## Computed electron affinity and minimum direct gap of selected films that contain oxygen

Calculations were carried out with VASP 6.6.1 at the PBE+D4 level for 12 films that contain oxygen. The electron affinity and minimum direct gap obtained are listed below. The crystal structures had been relaxed beforehand with PBEsol.

| crystal | crystal structure | film | electron affinity (eV) | minimum direct gap (eV) |
|---|---|---|---|---|
| Au2O3(010) | Fdd2 | 12.8 Å | 6.24 | 0.3 |
| Bi2TeO2(101) | I4/mmm | 3.8 Å | 3.58 | 1.4 |
| Bi2SeO2(101) | I4/mmm | 11.1 Å | 3.17 | 1.5 |
| GaInO3(0001) | R-3 | 14.1 Å | 4.35 | 1.8 |
| Bi2O3(010) | P2_1/c | 12.1 Å | 2.85 | 2.4 |
| Na2LiN3O6(010) | Imm2 | 10.3 Å | 2.79 | 2.5 |
| MgZnO2(110) | P4/mmm | 8.5 Å | 3.19 | 2.7 |
| K3Ca3Se2C3O7F3(11-20) | – | 8 Å, Se at the surface | 2.26 | 2.8 |
| Al2O3(001) | C2/m | 10.9 Å | 3.75 | 2.8 |
| Si2N2O(110) | Cmc2_1 | 4.7 Å | 3.39 | 3.6 |
| SiO2(0001) | P3_221 | 7.3 Å | 4.84 | 3.7 |
| CO2(001) | P4_12_12 | 7.0 Å | 3.74 | 5.5 |

Among the crystals listed, the electron affinity is largest for Au2O3(010), at 6.24 eV, and smallest for K3Ca3Se2C3O7F3(11-20), at 2.26 eV. From the values obtained, no clear connection between the minimum direct gap and the electron affinity is found.